This table brings together the mean nearest-neighbour distances of 16 crystals of four elements. The numbers come from calculations with PBEsol in VASP. One column, the mean atomic mass, is simply worked out from the formula rather than calculated.

```json
[
  {"crystal": "SrTiAl2O6", "structure": "R32", "mean atomic mass (u)": 28.54, "mean nearest-neighbour distance (Å)": 1.91},
  {"crystal": "LaY3Al4O12", "structure": "Im-3m", "mean atomic mass (u)": 35.28, "mean nearest-neighbour distance (Å)": 2.00},
  {"crystal": "Sr2TiCrO6", "structure": "P4/mmm", "mean atomic mass (u)": 37.11, "mean nearest-neighbour distance (Å)": 2.07},
  {"crystal": "SrHfAl2O6", "structure": "R32", "mean atomic mass (u)": 41.61, "mean nearest-neighbour distance (Å)": 1.95},
  {"crystal": "BaCaNb2O6", "structure": "Fm-3m", "mean atomic mass (u)": 45.92, "mean nearest-neighbour distance (Å)": 2.18},
  {"crystal": "Sr3Zr2RuO9", "structure": "P-3m1", "mean atomic mass (u)": 46.02, "mean nearest-neighbour distance (Å)": 2.17},
  {"crystal": "ZrTi2NbSi4", "structure": "Pmm2", "mean atomic mass (u)": 49.03, "mean nearest-neighbour distance (Å)": 2.62},
  {"crystal": "Sr2CrAgO4", "structure": "P4/mmm", "mean atomic mass (u)": 49.89, "mean nearest-neighbour distance (Å)": 2.19},
  {"crystal": "Cs2LiGaCl6", "structure": "R-3m", "mean atomic mass (u)": 55.52, "mean nearest-neighbour distance (Å)": 2.63},
  {"crystal": "MgCu2GeSe4", "structure": "I-4", "mean atomic mass (u)": 67.49, "mean nearest-neighbour distance (Å)": 2.41},
  {"crystal": "Ag2HIO", "structure": "Pnma", "mean atomic mass (u)": 71.93, "mean nearest-neighbour distance (Å)": 1.82},
  {"crystal": "Ga2In2As3P", "structure": "Pm", "mean atomic mass (u)": 78.10, "mean nearest-neighbour distance (Å)": 2.46},
  {"crystal": "Cd2GePbAs4", "structure": "I-4", "mean atomic mass (u)": 100.54, "mean nearest-neighbour distance (Å)": 2.53},
  {"crystal": "Ba4BiPO", "structure": "I4mm", "mean atomic mass (u)": 115.04, "mean nearest-neighbour distance (Å)": 2.86},
  {"crystal": "CdHg4Te4S", "structure": "Cm", "mean atomic mass (u)": 145.72, "mean nearest-neighbour distance (Å)": 2.71},
  {"crystal": "SnPb3Te3Se", "structure": "P4/mmm", "mean atomic mass (u)": 150.26, "mean nearest-neighbour distance (Å)": 3.11}
]
```

Crystals with a higher mean atomic mass mostly have a larger mean nearest-neighbour distance as well, though the trend is not strict. An exception to this trend shows up with Ag2HIO and BaCaNb2O6. Although Ag2HIO has the higher mean atomic mass of the two (71.93 u against 45.92 u), its mean nearest-neighbour distance is smaller, at 1.82 Å against 2.18 Å. At the top of the range, the mean nearest-neighbour distance of SnPb3Te3Se is largest, at 3.11 Å. At the bottom sits Ag2HIO, with 1.82 Å.